Densities for a set of crystals that contain lithium

Below are the densities of 12 crystals that contain lithium. The values come from PBE calculations done in VASP, not from measurement. Unlike the other columns, the mean atomic mass is simply worked out from the formula.

| crystal | structure | density (g/cm³) | mean atomic mass (u) |
|---|---|---|---|
| Li7S | R3m | 0.9 | 10.08 |
| LiAl4O | P3m1 | 2.2 | 21.81 |
| Li3Dy | ReO3 type | 1.7 | 45.83 |
| Li2MoN2 | I4/mmm | 5.8 | 27.57 |
| LiAl4O | P4/mmm | 1.2 | 21.81 |
| LiBi2 | P-6m2 | 8.8 | 141.63 |
| Li2Ge2N3 | I4/mmm | 4.3 | 28.74 |
| Li2Bi | CdI2 type | 5.0 | 74.29 |
| Li3Ga5 | P1 | 4.7 | 46.18 |
| LiNb3P | P4/mmm | 6.2 | 63.33 |
| LiH3 | P6/mmm | 0.3 | 2.49 |
| Li2V | I4/mmm | 2.2 | 21.61 |

As a rule, the mean atomic mass tends to be higher where the density is higher. An example that does not fit is Li2MoN2, whose density (5.8 g/cm³) is higher than that of Li3Dy (1.7 g/cm³), although its mean atomic mass (27.57 u) is lower than that of Li3Dy (45.83 u). Li3Dy is less dense than Li2MoN2 even though its atoms are heavier. The reason is that they take up more room, with a volume per atom of 44.89 Å³ against 7.95 Å³, and density is the mean atomic mass divided by the volume per atom. Of all entries, LiBi2 has the highest density (8.8 g/cm³), while LiH3 has the lowest (0.3 g/cm³).